Calculations with r2SCAN in VASP gave density of states near the Fermi level, mean nearest-neighbour distance and formation energy for 8 crystals that contain silicon, as tabulated below. Unlike the other columns, mean atomic mass follows from the formula alone.

| crystal | mean atomic mass (u) | DOS within 0.2 eV of the Fermi level (states/eV per atom) | mean nearest-neighbour distance (Å) | formation energy (eV/atom) |
|---|---|---|---|---|
| NbWMoSi6 (Fmm2) | 60 | 0.268 | 2.6183 | -0.392 |
| Ni2IrSi6 (I4/mmm) | 53 | 0.152 | 2.3527 | -0.434 |
| Sr3Al2Si2 (Immm) | 53 | 0.265 | 2.8797 | -0.485 |
| VSiGe (Fdd2) | 51 | 0.515 | 2.5016 | -0.225 |
| TiWSi4 (Amm2) | 57 | 0.531 | 2.5447 | -0.167 |
| TiMoSi4 (Amm2) | 43 | 0.498 | 2.4838 | -0.294 |
| SrSi2 (CdI2 type) | 48 | 0.172 | 2.6730 | -0.417 |
| Pd2Pt4Si2Ge (Immm) | 125 | 0.277 | 2.4698 | -0.648 |

Values of density of states near the Fermi level range from 0.152 states/eV per atom for Ni2IrSi6 to 0.531 states/eV per atom for TiWSi4. Crystals with a higher density of states near the Fermi level mostly have a higher formation energy as well. Compare Pd2Pt4Si2Ge and SrSi2: Pd2Pt4Si2Ge has the higher density of states near the Fermi level (0.277 states/eV per atom, 0.172 states/eV per atom), yet its formation energy of -0.648 eV/atom is lower than that of SrSi2, -0.417 eV/atom.